The table lists the volume per atom, transverse speed of sound and density of 11 crystals that contain carbon, all calculated with PET-OMAD-S in UPET.

```
crystal     structure  volume per atom (Å³)  transverse speed of sound (km/s)  density (g/cm³)
GeSn2Pb4C       P-4m2                30.911                              1.22              7.7
WSiC2              Pm                11.573                              3.20              8.5
ZrSiC2           P3m1                13.187                              3.44              4.5
Sc3TlC          Pm-3m                18.207                              3.56              6.4
TaNb3C2N2      I4/mmm                10.735                              3.98              9.9
Nb3VC2N2          R3m                10.283                              4.07              7.7
ZrNb2CN2         P3m1                11.141                              4.08              7.9
Ta3Mo3C4N2         P2                10.514                              4.13             11.9
HfTi3CN3          R3m                10.002                              4.61              7.8
Ti6C5            C2/m                10.868                              5.58              4.8
NaC8             Fddd                10.669                              6.62              2.1
```

The transverse speed of sound spans from GeSn2Pb4C, at 1.22 km/s, to NaC8, at 6.62 km/s. As the transverse speed of sound goes up, the volume per atom mostly goes down. Compare Ti6C5 and Nb3VC2N2. The transverse speed of sound of Ti6C5 is higher (5.58 km/s against 4.07 km/s), but its volume per atom is larger (10.868 Å³ against 10.283 Å³).